In what follows, 7 crystals that contain sulfur are compared by their band gap and birefringence, all calculated with HLE16 in VASP. The structures used here had been relaxed beforehand with r2SCAN.

```
crystal	structure	band gap (eV)	birefringence, extraordinary less ordinary index
BeS	zinc blende	4.62	0.000
MgS	NiAs type	4.26	-0.008
Mg6SeS5	P-62m	3.97	-0.013
Mg2GaAuS4	I-42m	2.65	-0.106
Mg6Se5S	P-62m	3.09	-0.022
Mg3ZnS4	P-43m	4.47	0.000
Mg2GaAgS4	I-42m	3.47	-0.033
```

Where the band gap is larger, the birefringence is usually higher too. Against this tendency, Mg2GaAgS4 has a larger band gap than Mg6Se5S (3.47 eV against 3.09 eV) but a lower birefringence (-0.033 against -0.022).